The table below lists the ionisation energy, surface energy and electron affinity of 12 films that contain germanium, all calculated with PBE in VASP.

| crystal | crystal structure | film | ionisation energy (eV) | surface energy (J/m²) | electron affinity (eV) |
|---|---|---|---|---|---|
| CsRbGeF6(110) | F-43m | 12.7 Å | 8.085 | 0.128 | 2.27 |
| BaGeF6(11-20) | R-3m | 3.7 Å | 8.742 | 0.231 | 2.91 |
| CaGa2GeTe(11-20) | P6_3mc | 4.2 Å | 4.241 | 0.483 | 3.58 |
| MgGeN2(11-20) | P3m1 | 9.7 Å | 4.843 | 1.021 | 4.15 |
| GeSn2C(11-20) | R3m | 6.0 Å | 4.342 | 0.282 | 4.17 |
| Ge3TeSeS(010) | Cm | 8.0 Å | 4.938 | 0.167 | 4.18 |
| Sc2GeTe3Se(100) | Imm2 | 14.5 Å | 4.755 | 0.100 | 4.24 |
| SnGeSiC(11-20) | R3m | 7.5 Å | 4.475 | 1.042 | 4.28 |
| SiGeO4(001) | P2/c | 7.0 Å | 7.164 | 1.262 | 4.38 |
| GeSe2(110) | I-42d | 6.4 Å | 5.853 | 0.370 | 4.41 |
| ZnGeN2(11-20) | P3m1 | 8.0 Å | 5.201 | 1.029 | 5.14 |
| In2Ge2O7(110) | C2/m | 15.9 Å | 7.363 | 0.765 | 5.88 |

The surface energy does not follow the ionisation energy in any clear way in this set. The 3 crystals that contain tellurium have a mean ionisation energy of 4.645 eV, against 6.230 eV for the rest. The ionisation energy spans from 4.241 eV for CaGa2GeTe(11-20) up to 8.742 eV for BaGeF6(11-20).